# Calculated lattice parameter a, electronic permittivity and elastic constant C11 for crystals of space group F-43m that contain oxygen

We calculate the lattice parameter a, electronic permittivity and elastic constant C11 of 16 crystals of space group F-43m that contain oxygen with PBEsol, running VASP, and collect the results in this table. The calculations do not produce the mean atomic mass. We compute it from the formula.

\begin{tabular}{lrrrr}
\hline
crystal & mean atomic mass (u) & a (Å) & electronic relative permittivity & C11 (GPa) \\
\hline
SiPb6O8 & 93.29 & 10.57 & 5.306 & 56.17 \\
MgSc4CdO8 & 31.75 & 8.86 & 4.316 & 213.06 \\
CaLaTiAlO6 & 34.98 & 7.60 & 5.256 & 347.18 \\
Mg4TiSnO8 & 27.98 & 8.48 & 3.756 & 230.08 \\
CaMgAl4O8 & 21.45 & 8.29 & 3.252 & 226.42 \\
GeCO4 & 24.77 & 7.11 & 2.591 & 180.35 \\
SiGeO4 & 27.45 & 7.68 & 2.173 & 159.63 \\
ZnAl4CdO8 & 29.55 & 8.26 & 3.600 & 262.04 \\
BaSrHfTiO6 & 54.73 & 8.06 & 5.397 & 341.75 \\
BaNaHfNbO6 & 52.77 & 8.11 & 5.106 & 377.73 \\
SiCO4 & 17.35 & 6.85 & 2.327 & 240.23 \\
ZnTeO4 & 42.83 & 8.58 & 2.847 & 68.70 \\
MgGa4CdO8 & 38.83 & 8.51 & 4.091 & 222.81 \\
BaNaNbSnO6 & 46.79 & 8.07 & 4.753 & 329.35 \\
KBaNbPbO6 & 57.25 & 8.27 & 5.719 & 280.97 \\
SiGe6O8 & 39.46 & 9.83 & 4.688 & 61.01 \\
\hline
\end{tabular}

The data show a tendency for the electronic permittivity to follow the mean atomic mass, so crystals with a higher mean atomic mass mostly show a higher electronic permittivity. Compare ZnTeO4 with MgSc4CdO8: ZnTeO4 has a higher mean atomic mass (42.83 u against 31.75 u), and still its electronic permittivity is lower (2.847 against 4.316).

One more exception comes from SiGeO4 and CaMgAl4O8. Although SiGeO4 has the higher mean atomic mass, 27.45 u compared with 21.45 u, its electronic permittivity of 2.173 is lower than the 3.252 of CaMgAl4O8. The 4 crystals that contain barium have a mean electronic permittivity of 5.244. The others average 3.684.